Calculations with PET-OMat-S in UPET were carried out for 13 crystals that contain copper. The resulting mean nearest-neighbour distance, Debye temperature and Poisson's ratio are summarized in the table.

```
crystal	mean nearest-neighbour distance (Å)	elastic Debye temperature (K)	Poisson's ratio
CrCuGe2O6 (R3)	1.9246	569.18	0.281
Al4CoNiCu2 (P4/mmm)	2.5100	457.18	0.311
CrCo2CuO4 (C2/m)	1.9099	433.42	0.363
Li2CuWMoO8 (P1)	1.8878	422.89	0.258
Al2CuRu (Cmme)	2.5600	408.94	0.340
CoCuSi4 (R-3m)	2.3262	397.10	0.368
Ni2Cu3PtIr3 (P31m)	2.5936	352.20	0.310
Co4NiCu5Pt2 (Pmm2)	2.5118	336.70	0.342
Cu2Ir (I4/mmm)	2.5825	316.90	0.345
Al3NiCuRu (P3m1)	2.5321	315.92	0.405
CoCu2SnS4 (C2)	2.3017	314.58	0.321
CuAg3Sn2 (Immm)	2.8256	198.60	0.358
NiCuAg2Au4Sn4 (C2/m)	2.7403	157.83	0.389
```

The highest Debye temperature in the table is found for CrCuGe2O6 (569.18 K), and the lowest Debye temperature for NiCuAg2Au4Sn4 (157.83 K). In most cases, the mean nearest-neighbour distance is smaller where the Debye temperature is higher. Counter to the trend, Al2CuRu shows a mean nearest-neighbour distance of 2.5600 Å, which is larger than the 2.3017 Å found for CoCu2SnS4, even though Al2CuRu has the higher Debye temperature (408.94 K against 314.58 K).